Elastic constant C12, maximum zone-centre phonon frequency without LO shift and volume per atom across crystals that contain lanthanum

For 7 crystals that contain lanthanum, we calculated the elastic constant C12, maximum zone-centre phonon frequency without LO shift and volume per atom with MACE-MPA-0 in MACE 0.3.16, and the results are gathered in the table below.

```
crystal            C12 (GPa)  max. phonon at Γ, no LO shift (cm⁻¹)  volume per atom (Å³)
La2MnGa6 (Fm-3m)          20                                   196                 20.31
La2PO2 (I4/mmm)           86                                   460                 20.16
Na2LaNdO4 (I-4m2)         88                                   360                 16.21
La2CoNiS6 (R-3)           98                                   276                 18.76
La2LuAlO6 (R3)           123                                   582                 14.03
La2BeSnO6 (R-3)          185                                   636                 12.06
LaAl2BO6 (R32)           238                                   890                 10.32
```

There is a general tendency for the elastic constant C12 to be lower in crystals whose volume per atom is larger. Compare La2CoNiS6 with Na2LaNdO4. Although the volume per atom of La2CoNiS6 (18.76 Å³) is larger than that of Na2LaNdO4 (16.21 Å³), the elastic constant C12 of La2CoNiS6 (98 GPa) is higher than that of Na2LaNdO4 (88 GPa). LaAl2BO6 has the highest elastic constant C12 of the table, 238 GPa. At the other end is La2MnGa6, with 20 GPa.